For 9 crystals that contain yttrium we computed the minimum direct gaps with AM05 in SIESTA, and the results are collected in the table. Before these calculations, the structures had already been relaxed with PBE. The mean atomic mass is not a calculated property here. It is taken straight from the composition given by the formula.

| crystal | structure | minimum direct gap (eV) | mean atomic mass (u) |
|---|---|---|---|
| La2LuYO6 | P3m1 | 4.19 | 63.8 |
| YInN2 | P4/nmm | 0.68 | 57.9 |
| Y2HfTiO7 | Cm | 2.74 | 46.9 |
| YSc2InN4 | Pmm2 | 0.89 | 43.7 |
| LuYAl2O6 | P-3m1 | 3.81 | 41.4 |
| LuYAl2O6 | R32 | 5.21 | 41.4 |
| YAl2InN4 | Pmm2 | 0.49 | 39.2 |
| LaYAl2O6 | R32 | 4.55 | 37.8 |
| Li6LaYP4 | P2/m | 0.73 | 32.8 |

We looked for a trend between the minimum direct gap and the mean atomic mass here and found none worth stating. Among these crystals, YAl2InN4 has the smallest minimum direct gap, 0.49 eV, while LuYAl2O6 (R32) has the largest minimum direct gap, 5.21 eV.